Density of states near the Fermi level and maximum atomic spin moment computed for a set of point defects in crystals that contain cobalt

The table lists the density of states near the Fermi level and maximum atomic spin moment of 8 point defects in crystals that contain cobalt, calculated with r2SCAN in the unnamed code. These calculations started from structures that had already been relaxed with PBE.

```json
[
  {"crystal": "Al7Co4Cu3", "crystal structure": "P3m1", "defect": "16.7% Cd", "DOS within 0.4 eV of the Fermi level (states/eV per atom)": 0.44, "max. spin moment of an atom (μB)": 1.59},
  {"crystal": "AlCo", "crystal structure": "P2_13", "defect": "Al-on-Co antisite, cell of 32 atoms", "DOS within 0.4 eV of the Fermi level (states/eV per atom)": 0.59, "max. spin moment of an atom (μB)": 1.06},
  {"crystal": "ScTaCo2", "crystal structure": "P4/mmm", "defect": "H interstitial, cell of 33 atoms", "DOS within 0.4 eV of the Fermi level (states/eV per atom)": 0.49, "max. spin moment of an atom (μB)": 1.41},
  {"crystal": "Al2CoPt", "crystal structure": "P4/mmm", "defect": "Zn-doped, cell of 32 atoms", "DOS within 0.4 eV of the Fermi level (states/eV per atom)": 0.26, "max. spin moment of an atom (μB)": 1.07},
  {"crystal": "MnCo2Ni", "crystal structure": "Pmm2", "defect": "Ni-on-Co antisite (next to 6 Co, 4 Mn and 2 Ni), cell of 32 atoms", "DOS within 0.4 eV of the Fermi level (states/eV per atom)": 0.79, "max. spin moment of an atom (μB)": 3.41},
  {"crystal": "Co2Cu", "crystal structure": "I4/mmm", "defect": "Cu vacancy, cell of 26 atoms", "DOS within 0.4 eV of the Fermi level (states/eV per atom)": 0.77, "max. spin moment of an atom (μB)": 1.93},
  {"crystal": "CoNiPt", "crystal structure": "P3m1", "defect": "Ir-doped, cell of 27 atoms", "DOS within 0.4 eV of the Fermi level (states/eV per atom)": 0.99, "max. spin moment of an atom (μB)": 2.11},
  {"crystal": "FeCoPd2", "crystal structure": "Pmmm", "defect": "Ga-doped, cell of 32 atoms", "DOS within 0.4 eV of the Fermi level (states/eV per atom)": 0.64, "max. spin moment of an atom (μB)": 3.36}
]
```

At 0.99 states/eV per atom, Ir-doped CoNiPt showed the highest density of states near the Fermi level of the table. Zn-doped Al2CoPt showed the lowest density of states near the Fermi level, at 0.26 states/eV per atom. Crystals with a larger maximum atomic spin moment mostly had a higher density of states near the Fermi level as well.

One exception was Al7Co4Cu3 with 16.7% Cd: its maximum atomic spin moment was larger than that of the Al-on-Co antisite in AlCo (1.59 μB against 1.06 μB), yet its density of states near the Fermi level was lower (0.44 states/eV per atom against 0.59 states/eV per atom). The maximum atomic spin moment of the Al-on-Co antisite in AlCo (1.06 μB) was close to that of Zn-doped Al2CoPt (1.07 μB). Their density of states near the Fermi level, however, was clearly different, at 0.59 states/eV per atom and 0.26 states/eV per atom.